Minimum optical phonon frequency, mean nearest-neighbour distance, shear modulus and elastic constant C33 of crystals of space group R-3m

The table below lists minimum optical phonon frequency, mean nearest-neighbour distance, shear modulus and elastic constant C33 for 8 crystals of space group R-3m, all calculated with PET-OMat-S in UPET.

```json
[
  {"crystal": "Sn2SeS", "min. optical phonon at Γ (cm⁻¹)": -41.76, "mean nearest-neighbour distance (Å)": 2.957, "shear modulus (GPa)": 23, "C33 (GPa)": 64.26},
  {"crystal": "V2PN", "min. optical phonon at Γ (cm⁻¹)": 204.55, "mean nearest-neighbour distance (Å)": 2.147, "shear modulus (GPa)": 71, "C33 (GPa)": 320.67},
  {"crystal": "Sn5Se4S", "min. optical phonon at Γ (cm⁻¹)": -39.08, "mean nearest-neighbour distance (Å)": 2.999, "shear modulus (GPa)": 23, "C33 (GPa)": 63.52},
  {"crystal": "MgSnTe2", "min. optical phonon at Γ (cm⁻¹)": 55.17, "mean nearest-neighbour distance (Å)": 3.062, "shear modulus (GPa)": 23, "C33 (GPa)": 66.45},
  {"crystal": "RuMoN2", "min. optical phonon at Γ (cm⁻¹)": -319.19, "mean nearest-neighbour distance (Å)": 2.154, "shear modulus (GPa)": 100, "C33 (GPa)": 431.78},
  {"crystal": "GaFe6Si", "min. optical phonon at Γ (cm⁻¹)": 132.99, "mean nearest-neighbour distance (Å)": 2.411, "shear modulus (GPa)": 64, "C33 (GPa)": 346.67},
  {"crystal": "Ge5Se4S", "min. optical phonon at Γ (cm⁻¹)": -112.03, "mean nearest-neighbour distance (Å)": 2.802, "shear modulus (GPa)": 33, "C33 (GPa)": 77.45},
  {"crystal": "Mg6BiAs3", "min. optical phonon at Γ (cm⁻¹)": -60.73, "mean nearest-neighbour distance (Å)": 2.701, "shear modulus (GPa)": 18, "C33 (GPa)": 44.75}
]
```

RuMoN2 shows the highest shear modulus in the table (100 GPa), while Mg6BiAs3 shows the lowest (18 GPa). Crystals with a higher shear modulus tend to have a higher elastic constant C33 as well.

V2PN runs against this tendency: its shear modulus of 71 GPa is higher than that of GaFe6Si (64 GPa), yet its elastic constant C33, 320.67 GPa, is lower than the 346.67 GPa of GaFe6Si. The 3 crystals that contain tin have a mean shear modulus of 23 GPa. The others average 57 GPa.

A negative value in the phonon table marks an imaginary frequency. The presence of one means this form of the structure is not stable.